**Crystals of four elements compared by band gap and mean nearest-neighbour distance**

None of the values in this table are measured. The band gap and mean nearest-neighbour distance of these 9 crystals of four elements come from PBE+D3 calculations carried out in CP2K. The mean atomic mass in the table is not a calculated result. It follows directly from the chemical formula.

```
crystal	structure	band gap (eV)	mean nearest-neighbour distance (Å)	mean atomic mass (u)
Ca2SnPbF8	P4mm	3.48	2.2863	47
Ba2HgB2O6	R-3m	1.42	1.7490	54
MgZnCdO3	Cm	0.86	2.0215	42
La6ZnPbC2	P4/mmm	0.00	2.8067	113
AlGaSbP	P3m1	0.00	2.4584	62
Ga3In3Sb5As	Cm	0.00	2.6726	103
In4Sb2AsP	Pm	0.00	2.6748	101
Mg3ZnSe2S2	P4/mmm	0.00	2.6632	45
ZnGeAsP	P3m1	0.00	2.3610	61
```

In most cases, going to a crystal with a larger mean nearest-neighbour distance brings a smaller band gap. Ca2SnPbF8 and Ba2HgB2O6 run against this: Ca2SnPbF8 has the larger mean nearest-neighbour distance (2.2863 Å against 1.7490 Å), yet its band gap is larger (3.48 eV against 1.42 eV). If we sort the table by mean nearest-neighbour distance, La6ZnPbC2 comes out on top with 2.8067 Å and Ba2HgB2O6 at the bottom with 1.7490 Å.